## Results: volume per atom and band gap of crystals of space group P-43m

Calculated values of volume per atom and band gap are given for 9 crystals of space group P-43m. All calculations were carried out in GPAW at the r2SCAN level.

| crystal | volume per atom (Å³) | band gap (eV) |
|---|---|---|
| Na3NbS4 | 40.90 | 3.201 |
| Li3NbS4 | 28.00 | 3.130 |
| Mg3Sb2P4 | 25.54 | 0.000 |
| Si3Ge4Sn | 23.06 | 0.514 |
| GaAl3As4 | 22.94 | 1.516 |
| Ca4Cl5F3 | 21.10 | 5.754 |
| Zn3CdS4 | 20.81 | 2.308 |
| Mg3Pd3P4 | 18.93 | 0.000 |
| H4BrN | 10.81 | 4.772 |

The volumes per atom range from 10.81 Å³ for H4BrN to 40.90 Å³ for Na3NbS4. No clear relation between volume per atom and band gap is apparent in this table.